Table of density, effective electron mass, band gap and effective hole mass for crystals that contain scandium

The table below holds the density, effective electron mass, band gap and effective hole mass of 12 crystals that contain scandium. All values were calculated with r2SCAN in the unnamed code.

```
crystal        structure  density (g/cm³)  electron mass (mₑ)  band gap (eV)  hole mass (mₑ)
KScZr2O6            Amm2              4.3                 1.6            3.9             1.8
Sc2TaNbO8            I-4              6.2                 2.4            3.9             1.8
LaScO3            I4/mcm              5.8                 0.8            3.7             0.8
Sc2Si2O7            C2/m              3.4                 2.0            5.0             3.1
Sc2Al2InN5          C2/m              5.2                 0.6            2.2             0.6
Sc2AlGa4InO12         P1              5.1                 0.3            3.4             5.0
ScInN2             Fd-3m              6.5                 0.3            2.1             0.6
ScAl3Ga2N6            Cm              4.3                 0.3            3.5             1.6
ScZnAsSe             R3m              4.3                 0.2            1.9             1.6
ScAlN2            P4/mmm              4.1                 0.3            1.1             0.3
Sc4AlN5             C2/m              4.3                 0.3            0.6             0.4
LuScAl2O6          I-42m              6.4                 1.2            3.5             1.2
```

Where the band gap is larger, the effective electron mass is mostly larger too. A counterexample is ScAl3Ga2N6, whose band gap of 3.5 eV is larger than the 2.2 eV of Sc2Al2InN5, while its effective electron mass, 0.3 mₑ, is smaller than the 0.6 mₑ found for Sc2Al2InN5.